Films that contain carbon: mean nearest-neighbour distance, surface energy and work function

The mean nearest-neighbour distance, surface energy and work function of 13 films that contain carbon in this table come from PBEsol calculations in the unnamed plane-wave code.

| crystal | crystal structure | film | mean nearest-neighbour distance (Å) | surface energy (J/m²) | work function (eV) |
|---|---|---|---|---|---|
| V2AlC(10-10) | P6_3/mmc | 5.0 Å | 2.1419 | 3.14 | 4.3 |
| Ta2AlC(10-10) | P6_3/mmc | 8.0 Å | 2.2752 | 3.24 | 4.3 |
| YCN(010) | C2/m | 3.7 Å | 1.5972 | 0.85 | 4.3 |
| Nb2SbC(11-20) | P6_3/mmc | 6.6 Å | 2.2996 | 2.09 | 4.1 |
| Cr2GaC(10-10) | P6_3/mmc | 7.4 Å | 2.0850 | 2.87 | 4.0 |
| Si2C(001) | Fd-3m | 8.1 Å | 2.0002 | 0.94 | 4.0 |
| TaNbC2(010) | C2/m | 7.9 Å | 2.1380 | 3.58 | 4.0 |
| ZrNb3C4(11-20) | R-3m | 4.8 Å | 2.1685 | 3.53 | 3.8 |
| HfTa2C3(001) | I4/mmm | 6.7 Å | 2.1766 | 1.89 | 3.5 |
| HfTa2Nb2C5(010) | Imm2 | 6.7 Å | 2.1644 | 1.76 | 3.5 |
| ZrHfCN(11-20) | R3m | 4.9 Å | 2.1807 | 3.49 | 3.4 |
| Nb5CN4(110) | I4/m | 14.8 Å | 2.1047 | 1.82 | 3.3 |
| Hf6C5(110) | C2/m | 9.3 Å | 2.1692 | 2.94 | 2.9 |

4 crystals here contain hafnium. Their work function averages 3.3 eV, against 4.0 eV for the others. The mean nearest-neighbour distance does not follow the work function in any clear way here.